Calculated values of longitudinal speed of sound and volume per atom for crystals that contain tellurium

For 14 crystals that contain tellurium, I calculated the longitudinal speed of sound and volume per atom with PET-OMat-S+D3(BJ) as implemented in UPET. The results are collected in the following table.

| crystal | structure | longitudinal speed of sound (km/s) | volume per atom (Å³) |
|---|---|---|---|
| ZnBeTeSe | P3m1 | 4.458 | 22.2 |
| Mg3Zn3TeSe5 | P31m | 4.218 | 25.2 |
| InCuTeS | P1 | 3.868 | 25.0 |
| Mg3Zn3Te5Se | P31m | 3.694 | 29.5 |
| Zn3Cd3Te4S2 | Pm | 3.609 | 28.1 |
| In2CuAsTe2 | I-4m2 | 3.598 | 29.4 |
| Cu2HgGeTe4 | I-42m | 3.373 | 28.2 |
| MgZnCd2Te4 | P3m1 | 3.318 | 32.6 |
| MgCd6Hg5Te6S6 | P31m | 3.177 | 29.8 |
| Sb4Te3S3 | C2/m | 3.142 | 28.3 |
| Cd5HgTe3Se3 | Cm | 3.099 | 31.8 |
| Sb4Te5Se | Cm | 2.971 | 30.9 |
| TeSe11 | C2 | 2.913 | 25.7 |
| CdHg4Te5 | I-4m2 | 2.840 | 35.1 |

The lowest longitudinal speed of sound in this set is that of CdHg4Te5 (2.840 km/s), and the highest is that of ZnBeTeSe (4.458 km/s). The volume per atom and the longitudinal speed of sound mostly move in opposite directions in this table: a larger volume per atom usually goes with a lower longitudinal speed of sound. For Mg3Zn3Te5Se and TeSe11, the trend is reversed: Mg3Zn3Te5Se has the larger volume per atom of the two (29.5 Å³ and 25.7 Å³), but the longitudinal speed of sound of Mg3Zn3Te5Se (3.694 km/s) is higher than that of TeSe11 (2.913 km/s). Whether all of these crystals can be prepared is not something these calculations show. Several exist only as hypothetical structures.